This page collects the quasiparticle mass enhancement and maximum lasting d-shell moment of 13 crystals that contain cobalt, as calculated with PBEsol+DMFT in w2dynamics. Before these calculations, all structures had been relaxed using r2SCAN. DMFT describes the paramagnet at 600 K. Unlike the other columns, the mean atomic mass comes straight from the formula rather than from the calculations.

```
crystal       structure  mass enhancement  max. lasting moment of a d shell (μB)  mean atomic mass (u)
CoN         zinc blende               1.5                                   0.28                  36.5
VAlCo2           P4/mmm               1.8                                   0.60                  48.9
V6CoRh             Pm-3               1.3                                   0.18                  58.4
ZrTaCo4Si4         Cmmm               1.2                                   0.12                  62.0
CoCu3        Cu3Au type               5.3                                   1.49                  62.4
Co6NiRh            Pmm2               2.2                                   0.85                  64.4
Ti2FeCoSb2          R3m               1.8                                   0.94                  75.7
Ti2CoRuSb2          R3m               1.2                                   0.23                  83.2
CoPtSiGe         Pmc2_1               1.2                                   0.07                  88.7
CoSn             P6/mmm               1.4                                   0.20                  88.8
Nb6CoRh            Pm-3               1.2                                   0.33                  89.9
Ga4CoIr3          Im-3m               1.4                                   0.41                 114.3
CoAuSn           I4/mmm               1.7                                   0.48                 124.9
```

There is a general tendency here: where the maximum lasting d-shell moment is larger, the quasiparticle mass enhancement is usually larger as well. One exception is Nb6CoRh against CoSn: Nb6CoRh has the larger maximum lasting d-shell moment (0.33 μB against 0.20 μB), yet its quasiparticle mass enhancement is smaller, at 1.2 compared with 1.4.

Whether all of these crystals can be made is not something these calculations show. Some of them have only ever been modelled.